### Table of net spin moments per atom for crystals of space group P6_3/mmc

The table below gives calculated net spin moments per atom for 6 crystals of space group P6_3/mmc, obtained with r2SCAN+rVV10 as implemented in VASP. The crystal structures had been relaxed beforehand with PBEsol, not with the method used for these calculations. The column giving mean atomic mass is obtained from each formula and is not an outcome of the calculations.

\begin{tabular}{lrr}
\hline
crystal & net moment per atom (μB) & mean atomic mass (u) \\
\hline
NiAgO2 & 0.25 & 50 \\
Fe2Mo & 1.51 & 69 \\
Mn3Sn & 2.08 & 71 \\
CsVBr3 & 0.60 & 85 \\
Fe2W & 1.54 & 99 \\
EuAgSb & 2.33 & 127 \\
\hline
\end{tabular}

The values of net spin moment per atom span from 0.25 μB (NiAgO2) up to 2.33 μB (EuAgSb). Sorting the table by mean atomic mass shows that the net spin moment per atom is mostly larger where the mean atomic mass is higher, though not in every case. The trend does not hold for CsVBr3 and Fe2Mo. Although CsVBr3 has the higher mean atomic mass of the two (85 u versus 69 u), its net spin moment per atom of 0.60 μB is smaller than that of Fe2Mo (1.51 μB).